Maximum atomic spin moment and density of states near the Fermi level for a set of point defects in crystals that contain cobalt

Here are the maximum atomic spin moment and density of states near the Fermi level for 9 point defects in crystals that contain cobalt. All values were calculated with r2SCAN, using VASP. The structures used here come from an earlier relaxation with PBEsol, not with the method used for these values.

| crystal | crystal structure | defect | max. spin moment of an atom (μB) | DOS within 0.4 eV of the Fermi level (states/eV per atom) |
|---|---|---|---|---|
| TiNbCo4 | F-43m | Nb vacancy, cell of 23 atoms | 1.47 | 1.12 |
| TiAlCo4 | F-43m | Pb-doped, cell of 24 atoms | 1.49 | 0.98 |
| CoNiPd | P3m1 | 25% Ag | 2.07 | 0.93 |
| Co2AuSn | Pmmm | 12.5% In, +1% biaxial strain in the (100) plane | 1.41 | 0.86 |
| CoNiCu | P3m1 | 25% Li | 1.94 | 0.85 |
| Co | hcp | Ta-doped, cell of 36 atoms | 1.80 | 0.82 |
| Co3W | P6_3/mmc | Zn-doped, cell of 24 atoms | 0.80 | 0.64 |
| MnAlCo2 | Heusler | Fe-doped, cell of 32 atoms | 2.92 | 0.63 |
| Al4Co2CuIr | R-3m | Au-doped, cell of 32 atoms | 1.15 | 0.33 |

The Nb vacancy in TiNbCo4 has the highest density of states near the Fermi level in the table, 1.12 states/eV per atom, and Au-doped Al4Co2CuIr the lowest, 0.33 states/eV per atom. In this table, the density of states near the Fermi level and the maximum atomic spin moment are not related in any clear way. For the 3 crystals that contain aluminium, the average density of states near the Fermi level is 0.65 states/eV per atom. For all the others it is 0.87 states/eV per atom.